Table of mean nearest-neighbour distance and surface energy for films that contain magnesium

For each of 13 films that contain magnesium, the table gives the mean nearest-neighbour distance and surface energy as calculated with SevenNet-l3i5 in SevenNet.

| crystal | crystal structure | film | mean nearest-neighbour distance (Å) | surface energy (J/m²) |
|---|---|---|---|---|
| MgHf2O5(001) | Cmcm | 10.4 Å | 1.9691 | 1.575 |
| MgHgTeSe(11-20) | R3m | 6.7 Å | 2.6572 | 0.218 |
| MgTiO3(0001) | R-3 | 9.4 Å | 1.8708 | 1.614 |
| Mg2SeS(110) | P4/mmm | 13.3 Å | 2.6160 | 0.286 |
| MgZnF4(100) | P-42_1m | 7.1 Å | 1.9812 | 0.532 |
| Sr2MgWO6(100) | I4/m | 5.6 Å | 1.9802 | 1.027 |
| MgZnO2(001) | I4_1/amd | 4.3 Å | 2.1280 | 0.691 |
| MgHg2Te3(100) | I-4m2 | 9.2 Å | 2.7946 | 0.139 |
| MgBeSe2(11-20) | P3m1 | 5.8 Å | 2.2832 | 0.305 |
| MgBeO2(11-20) | P3m1 | 7.5 Å | 1.6820 | 0.520 |
| MgZn2S3(11-20) | P3m1 | 7.7 Å | 2.3205 | 0.491 |
| MgCd3Se3S(11-20) | R3m | 4.2 Å | 2.5283 | 0.273 |
| Mg2SnO4(100) | Pbam | 7.8 Å | 2.0103 | 1.419 |

Extremes of surface energy: maximum 1.614 J/m² (MgTiO3(0001)), minimum 0.139 J/m² (MgHg2Te3(100)). Crystals with a higher surface energy tend to have a smaller mean nearest-neighbour distance.

The trend does not hold for Mg2SnO4(100) relative to MgBeO2(11-20): surface energy 1.419 J/m² against 0.520 J/m², mean nearest-neighbour distance 2.0103 Å against 1.6820 Å. The crystal with the higher surface energy thus has the larger mean nearest-neighbour distance. The 6 crystals that contain oxygen have a mean surface energy of 1.141 J/m², the remaining ones 0.321 J/m².